This table holds calculated effective electron mass and band gap for 7 crystals that contain palladium. The calculations used PBEsol and were run in FLEUR MaX-R8.1. All structures had first been relaxed using r2SCAN.

```
crystal                electron mass (mₑ)  band gap (eV)
LiZrAlPd (F-43m)                     1.03            0.8
TiPdGe (half-Heusler)                1.14            0.7
LiTiAlPd (F-43m)                     2.07            0.8
LiHfAlPd (F-43m)                     0.99            0.8
HfPdGe (half-Heusler)                0.63            0.6
ThPdSn (half-Heusler)                0.23            0.3
ZrPdGe (half-Heusler)                0.69            0.7
```

LiTiAlPd and ThPdSn mark the two ends of the effective electron mass range. The value is 2.07 mₑ for LiTiAlPd and 0.23 mₑ for ThPdSn. Where the effective electron mass is larger, the band gap is mostly larger too. An exception: TiPdGe has a larger effective electron mass than LiHfAlPd (1.14 mₑ against 0.99 mₑ), yet its band gap of 0.7 eV is smaller than the 0.8 eV of LiHfAlPd.

The calculations say nothing about whether each crystal can be made. Some of them exist only on paper.